This table gives mean nearest-neighbour distance, transverse speed of sound and Young's modulus for 12 crystals that contain aluminium. The values are not measured. They were calculated with PBEsol, using VASP 6.6.1.

```
crystal	structure	mean nearest-neighbour distance (Å)	transverse speed of sound (km/s)	Young's modulus (GPa)
Al3NiAg2	P4/mmm	2.624	2.46	110.98
MnAlFe2	Heusler	2.425	4.50	365.69
AlMo3	P4/mmm	2.707	3.00	208.73
Al3Pd2	P-3m1	2.532	3.40	183.85
AlPd3	Cu3Au type	2.721	2.51	171.83
V2AlC	R-3m	2.188	3.90	195.90
AlGaO3	cubic perovskite	1.968	3.80	191.68
Sc2AlCo	P4/mmm	2.746	3.35	124.53
AlBN2	P-4m2	1.693	7.26	438.17
Al3RhIr2	P4/mmm	2.580	3.17	304.85
AlAgTe2	Amm2	2.644	1.53	34.33
Mg2ZnAl3Sb3Te3	Cm	2.674	2.20	54.14
```

As a rule of thumb for this table, the higher the transverse speed of sound, the higher the Young's modulus. Not every pair of crystals follows it. Compare Al3Pd2 and AlMo3. Al3Pd2 has the higher transverse speed of sound, 3.40 km/s against 3.00 km/s. Its Young's modulus, however, is lower: 183.85 GPa against 208.73 GPa. AlBN2 has the highest transverse speed of sound, 7.26 km/s. AlAgTe2 has the lowest, 1.53 km/s.